### Calculated gap between filled and empty levels and maximum atomic spin moment of point defects in crystals that contain oxygen

The gap between filled and empty levels and maximum atomic spin moment of 10 point defects in crystals that contain oxygen were calculated with RPBE in SIESTA 5.4.2, and the results are collected in the following table. Prior to these calculations, all structures were relaxed with PBE.

| crystal | crystal structure | defect | gap between filled and empty levels (eV) | max. spin moment of an atom (μB) |
|---|---|---|---|---|
| MgZnO2 | P-4m2 | Mg vacancy, cell of 63 atoms | 0.000 | 0.4 |
| HfSi2SnO8 | I-4m2 | Si vacancy (site 2 of 2), cell of 35 atoms | 0.000 | 0.8 |
| NaSbO3 | Fd-3m | Na vacancy, cell of 39 atoms | 0.000 | 0.1 |
| CdAl2O4 | spinel | Cu-doped, cell of 28 atoms | 0.000 | 0.6 |
| Zn3CdO4 | P3m1 | Cu-doped, cell of 32 atoms | 0.000 | 0.5 |
| Mn3O4 | I4_1/amd | S-doped, cell of 28 atoms | 0.025 | 4.6 |
| BaBe3O4 | P-62c | Be vacancy (3-fold site), cell of 63 atoms | 0.367 | 0.5 |
| Ba2LaTaO6 | R-3 | 8.33% N | 0.451 | 0.8 |
| YTaO4 | P2_1 | Y vacancy, cell of 23 atoms | 0.579 | 0.4 |
| ScTa2AlO8 | Imm2 | P-doped, cell of 36 atoms | 0.663 | 0.5 |

Averaged over the 3 crystals that contain tantalum, the gap between filled and empty levels is 0.564 eV. For the remaining crystals the mean is 0.056 eV. Neither a rising nor a falling trend of the maximum atomic spin moment with the gap between filled and empty levels can be identified in these data.